The following table lists 17 crystals that contain fluorine together with their band gaps, values that were obtained from revTPSS calculations carried out in VASP. The geometries were not relaxed anew here, but taken from an earlier relaxation with PBEsol. The mean atomic mass requires no calculation, since it is fixed by the chemical formula alone.

\begin{tabular}{lrr}
\hline
crystal & band gap (eV) & mean atomic mass (u) \\
\hline
HfTeF2 (P4/mmm) & 0.19 & 86.02 \\
Rb2HgBiF6 (Fm-3m) & 0.00 & 69.45 \\
CsReN2F2 (C2/c) & 1.15 & 64.19 \\
CsRbRe2N4F4 (C2) & 1.19 & 60.23 \\
RbReN2F2 (C2/c) & 1.22 & 56.28 \\
CsTiTlF6 (P3m1) & 4.10 & 55.46 \\
CsCu2F3 (Cmcm) & 1.07 & 52.83 \\
Cs2NbF6 (P-3m1) & 0.00 & 52.52 \\
SrCdF4 (R-3m) & 4.42 & 46.00 \\
YAgF4 (R-3m) & 2.31 & 45.46 \\
RbY2AgF8 (P2/m) & 3.13 & 43.59 \\
K2NaBiF6 (P4/mmm) & 3.46 & 42.42 \\
Ni2PF (P3m1) & 0.00 & 41.84 \\
MgCdF4 (Cmmm) & 4.35 & 35.45 \\
InH2F (P4/mmm) & 0.00 & 33.96 \\
MgZnNF (P-6m2) & 0.00 & 30.67 \\
KBe2BO3F2 (R32) & 6.58 & 17.10 \\
\hline
\end{tabular}

In this table, the band gap and the mean atomic mass do not appear to be related in any clear way.